Calculated band gaps of crystals of space group P-4m2

Using Elk 10.4.9 at the LDA level, I obtained the band gaps for 10 crystals of space group P-4m2, as tabulated below. The geometries come from an earlier relaxation with r2SCAN, not from the method used for the properties. The mean atomic mass is taken from the formula of each crystal and does not come from the computations.

```
crystal  band gap (eV)  mean atomic mass (u)
GaAlP2            1.46                 39.66
LuNbO4            1.38                 55.31
LaNbO4            1.31                 49.30
Al2AsP            1.15                 39.96
Si3Ge             0.26                 39.22
In2BiP            0.00                117.40
Ga2BiAs           0.00                105.84
GaBSb2            0.00                 81.01
In2AsP            0.00                 83.88
Si3Pb             0.00                 72.86
```

I observe a tendency for the mean atomic mass to decrease as the band gap increases, with some exceptions. An exception: LuNbO4 has a larger band gap than Si3Ge (1.38 eV against 0.26 eV), yet its mean atomic mass of 55.31 u is higher than the 39.22 u of Si3Ge.